## Formation energy, density, density of states near the Fermi level and volume per atom of crystals of space group Imm2: calculated values

Below are 13 crystals of space group Imm2. Their formation energy, density, density of states near the Fermi level and volume per atom were computed at the AM05 level with SIESTA.

| crystal | formation energy (eV/atom) | density (g/cm³) | DOS within 0.2 eV of the Fermi level (states/eV per atom) | volume per atom (Å³) |
|---|---|---|---|---|
| SrSn2PbSe6 | −0.62 | 5.78 | 0.32 | 28.880 |
| SrCaSn2Se6 | −0.91 | 4.91 | 0.17 | 28.393 |
| Au2GeSe3 | 0.08 | 7.63 | 0.38 | 25.529 |
| Hg2SnTeS2 | −0.25 | 8.23 | 0.30 | 23.933 |
| Cu2GeSe3 | −0.13 | 5.46 | 0.17 | 22.133 |
| Si3Sn2C | 0.46 | 4.51 | 0.13 | 20.457 |
| AlIn2SbN2 | −0.06 | 5.88 | 0.21 | 19.139 |
| TiNb3N2 | −1.16 | 7.51 | 0.75 | 13.066 |
| BaSrRu2O6 | −1.88 | 7.00 | 0.57 | 12.407 |
| TiW3N2 | −0.70 | 14.74 | 0.36 | 11.782 |
| TiMo3N2 | −0.83 | 8.62 | 0.39 | 11.678 |
| TiCr3N2 | −0.80 | 6.60 | 0.62 | 9.722 |
| TiTaVN3 | −1.53 | 9.37 | 0.56 | 9.507 |

The highest formation energy in the table belongs to Si3Sn2C, at 0.46 eV/atom. The lowest belongs to BaSrRu2O6, at −1.88 eV/atom. Next we compare the formation energy with the density of states near the Fermi level. Crystals with a higher formation energy mostly have a lower density of states near the Fermi level. Au2GeSe3 and SrCaSn2Se6 run against this tendency. Although Au2GeSe3 has the higher formation energy (0.08 eV/atom, compared with −0.91 eV/atom for SrCaSn2Se6), its density of states near the Fermi level of 0.38 states/eV per atom is higher than the 0.17 states/eV per atom of SrCaSn2Se6.